Calculated volume per atom and formation energy for crystals that contain aluminium

Here we compare 7 crystals that contain aluminium. We calculate their volume per atom and formation energy with PET-OMat-S+D3(BJ), using UPET.

| crystal | structure | volume per atom (Å³) | formation energy (eV/atom) |
|---|---|---|---|
| Al2In3N5 | Cm | 13.37 | −0.59 |
| AlGa7As6P2 | R3 | 20.32 | −0.22 |
| AlTe | R-3m | 30.54 | −0.29 |
| AlGa2In2P5 | R3m | 22.27 | −0.32 |
| Zn2Al2S5 | P-3m1 | 17.10 | −0.91 |
| ScAl2Ga2N5 | P1 | 9.40 | −1.01 |
| Sc6AlInN8 | Pm | 11.06 | −1.71 |

Of all entries, AlGa7As6P2 shows the highest formation energy (−0.22 eV/atom), while Sc6AlInN8 shows the lowest formation energy (−1.71 eV/atom). On the whole, the crystals with the larger volume per atom also have the higher formation energy. The tendency fails for AlTe against AlGa7As6P2: the volume per atom of AlTe is larger (30.54 Å³ versus 20.32 Å³), and still its formation energy is lower (−0.29 eV/atom versus −0.22 eV/atom). Splitting the table, we find a mean formation energy of −1.10 eV/atom among the 3 crystals that contain nitrogen and −0.43 eV/atom among the remaining ones.